Listed are 9 crystals of space group C2/m together with their volume per atom, Young's modulus and maximum zone-centre phonon frequency without LO shift. The values were calculated in VASP with PBE+D3(BJ).

| crystal | volume per atom (Å³) | Young's modulus (GPa) | max. phonon at Γ, no LO shift (cm⁻¹) |
|---|---|---|---|
| AgAsBr4 | 28.032 | 21 | 214.8 |
| LiBiBr4 | 29.660 | 21 | 245.5 |
| CaCdCl4 | 26.122 | 25 | 254.3 |
| ZnCdCl4 | 23.100 | 29 | 239.8 |
| CaMg2Cl6 | 23.832 | 29 | 345.7 |
| InS | 23.022 | 50 | 290.4 |
| ZrPtS4 | 20.077 | 52 | 343.2 |
| As2S3 | 20.479 | 60 | 340.2 |
| CaMgH4O4 | 9.268 | 74 | 3738.1 |

With 29.660 Å³, LiBiBr4 shows the largest volume per atom of the set, while CaMgH4O4, with 9.268 Å³, shows the smallest. Taken as a whole, the data suggest that a larger volume per atom is usually accompanied by a lower Young's modulus. As2S3 and ZrPtS4 illustrate that the relation is not strict: As2S3 has the larger volume per atom of the two (20.479 Å³ against 20.077 Å³), yet the higher Young's modulus (60 GPa against 52 GPa).